Listed here are 6 crystals of space group P-4m2 with their estimated Vickers hardness, elastic constant C11, Grüneisen parameter and mean nearest-neighbour distance. The values come from calculations with PET-OMAD-S, run in UPET 0.3.1.

```
crystal   estimated Vickers hardness (GPa)  C11 (GPa)  Grüneisen parameter at 300 K  mean nearest-neighbour distance (Å)
B2PN                                    28        439                           0.8                                1.731
InB3P4                                  11        221                           0.7                                2.050
Si7Sn                                    6        141                           0.3                                2.390
GaAlAs2                                  6        122                           0.6                                2.457
GaIn3P4                                  5        119                           0.7                                2.482
GaIn3As4                                 4         93                           0.8                                2.577
```

Averaged over the 3 crystals that contain indium, the Grüneisen parameter is 0.7, against 0.6 for the rest. The mean nearest-neighbour distance gives little guide to the Grüneisen parameter here.